The table below lists the density and density of states near the Fermi level of 17 crystals that contain gold, as calculated with PBEsol in VASP 6.6.1.

| crystal | structure | density (g/cm³) | DOS within 0.2 eV of the Fermi level (states/eV per atom) |
|---|---|---|---|
| ScZnAuO4 | R3m | 7.011 | 0.26 |
| GaAuSO | P3m1 | 8.002 | 0.48 |
| Ni2AuSbO4 | P2/m | 8.296 | 0.58 |
| Y2CuAuSb4 | P-4m2 | 8.473 | 0.30 |
| In3Au3As2N2 | P4mm | 9.655 | 0.33 |
| CdAuSb | half-Heusler | 10.168 | 0.29 |
| Mn3AuPd2 | Cmmm | 10.820 | 0.61 |
| In4CuAu3 | P2/m | 10.991 | 0.43 |
| In2Ni3Au | P-6m2 | 11.072 | 0.57 |
| Zn3Au | Fm-3m | 11.093 | 0.20 |
| In2Ag2Au3Bi3 | C2/m | 11.672 | 0.43 |
| In2Au3Sn | C2/m | 12.467 | 0.30 |
| Ni2AuSn | Cmcm | 12.618 | 0.53 |
| Co3Au3Sn2 | P-6m2 | 13.383 | 1.11 |
| LaGdAu4 | F-43m | 14.198 | 1.12 |
| InAu4Sn | C2 | 14.645 | 0.31 |
| CuAgAu2 | Heusler | 15.012 | 0.28 |

Within this table, the density showed no consistent dependence on the density of states near the Fermi level. Splitting the table gave a mean density of 7.770 g/cm³ for the 3 crystals that contain oxygen and of 11.876 g/cm³ for the others. The density ranged from 7.011 g/cm³ for ScZnAuO4 to 15.012 g/cm³ for CuAgAu2.